# Density, formation energy and mean nearest-neighbour distance computed for crystals that contain cobalt

Calculations with MACE-MPA-0 in MACE 0.3.16 yielded the density, formation energy and mean nearest-neighbour distance of 9 crystals that contain cobalt, which are listed below. Unlike the other columns, the mean atomic mass is determined by the formula alone and is not a result of the calculations.

```
crystal           density (g/cm³)  mean atomic mass (u)  formation energy (eV/atom)  mean nearest-neighbour distance (Å)
LaCo2B2 (I4/mmm)              7.0                 55.68                     -0.4899                                2.202
CoCuAs2P2 (P-1)               5.8                 55.71                     -0.1244                                2.289
Co2Si3Ge (Pn-3m)              5.6                 45.79                     -0.3783                                2.361
CoNiSeS (P-6m2)               6.7                 57.16                     -0.2185                                2.401
Al4CoCu (P4/mmm)              4.1                 38.40                     -0.2378                                2.458
CoNi (NiAs type)              8.9                 58.81                      0.0066                                2.494
CoNi6Sn (P4/mmm)              9.2                 66.23                     -0.0642                                2.510
TiCo (WC type)                6.5                 53.40                     -0.0637                                2.561
CoIr3 (Imm2)                 19.3                158.90                      0.0266                                2.659
```

The formation energy is highest for CoIr3 (0.0266 eV/atom) and lowest for LaCo2B2 (-0.4899 eV/atom). There is a tendency for the mean nearest-neighbour distance to increase along with the formation energy: crystals with a higher formation energy mostly have a larger mean nearest-neighbour distance. Not all crystals follow this pattern. The formation energy is higher for CoCuAs2P2 (-0.1244 eV/atom) than for Al4CoCu (-0.2378 eV/atom), whereas the mean nearest-neighbour distance of CoCuAs2P2 (2.289 Å) is smaller than that of Al4CoCu (2.458 Å).